# Young's modulus and minimum optical phonon frequency across crystals that contain niobium

The table below holds calculated values of Young's modulus and minimum optical phonon frequency for 11 crystals that contain niobium. All of them come from PBEsol runs in the unnamed code.

| crystal | structure | Young's modulus (GPa) | min. optical phonon at Γ (cm⁻¹) |
|---|---|---|---|
| Ti2NbCN2 | I4/mmm | 502.94 | 209 |
| HfNb3N4 | P-6m2 | 495.83 | 99 |
| ZrNb2MoN4 | P-6m2 | 431.64 | 105 |
| Ta2NbW5 | I4/mmm | 309.74 | 126 |
| NbMo3 | Fm-3m | 291.45 | 217 |
| HfNbSi | Ima2 | 288.85 | 121 |
| NbMoSi | Fmmm | 287.36 | 146 |
| Nb2SbC | P6_3/mmc | 213.21 | 85 |
| Ta3Nb | P4/mmm | 173.02 | 99 |
| NbAl2Ni | I-4m2 | 132.22 | 131 |
| NbVN2 | P3m1 | 115.29 | 115 |

The Young's modulus and the minimum optical phonon frequency show no clear relation in this table. Of all entries, Ti2NbCN2 reaches the highest Young's modulus (502.94 GPa), while NbVN2 stays at the lowest (115.29 GPa).